# A data brief on crystals that contain hydrogen: density, maximum zone-centre phonon frequency without LO shift and volume per atom

The density, maximum zone-centre phonon frequency without LO shift and volume per atom shown for the following 15 crystals that contain hydrogen were obtained by calculation, with r2SCAN as the method and the unnamed code as the code. The mean atomic mass in the table follows from the chemical formula alone.

| crystal | structure | density (g/cm³) | max. phonon at Γ, no LO shift (cm⁻¹) | volume per atom (Å³) | mean atomic mass (u) |
|---|---|---|---|---|---|
| Sr2CaGa3Sn3H3 | R3 | 5.0 | 1277 | 21.512 | 65.30 |
| RbH | rock salt | 2.7 | 442 | 27.063 | 43.24 |
| Sr2CaGa3Si3H3 | R3 | 3.9 | 1175 | 18.182 | 42.65 |
| TaNbH2O6 | R-3 | 6.9 | 1298 | 8.923 | 37.19 |
| YHF | half-Heusler | 4.6 | 969 | 13.068 | 36.30 |
| Mg2AsH | P4/mmm | 3.2 | 883 | 16.101 | 31.13 |
| PdSnH6 | R-3 | 4.2 | 1662 | 11.410 | 28.90 |
| MgTeH2O5 | C2/c | 3.6 | 3336 | 11.861 | 25.99 |
| K2HF | P4/mmm | 2.0 | 672 | 20.160 | 24.55 |
| MgH2SeO5 | C2/c | 3.2 | 3304 | 10.738 | 20.59 |
| Ca2PH3O6 | P-62m | 2.8 | 3870 | 10.411 | 17.51 |
| NaHO | P2_1/m | 2.1 | 3806 | 10.472 | 13.33 |
| LiH2ClO | Cmcm | 1.8 | 3521 | 11.063 | 12.08 |
| NaH | rock salt | 1.4 | 542 | 13.780 | 12.00 |
| Na4LiH5 | I4/mmm | 1.3 | 1128 | 12.789 | 10.39 |

Among these crystals, Ca2PH3O6 has the highest maximum zone-centre phonon frequency without LO shift (3870 cm⁻¹) and RbH the lowest (442 cm⁻¹). On the whole, the maximum zone-centre phonon frequency without LO shift and the volume per atom move in opposite directions: a higher maximum zone-centre phonon frequency without LO shift mostly goes with a smaller volume per atom. Compare Sr2CaGa3Sn3H3 with NaH: the maximum zone-centre phonon frequency without LO shift is 1277 cm⁻¹ for Sr2CaGa3Sn3H3 and 542 cm⁻¹ for NaH, so Sr2CaGa3Sn3H3 has the higher maximum zone-centre phonon frequency without LO shift. Its volume per atom, however, is larger, 21.512 Å³ against 13.780 Å³.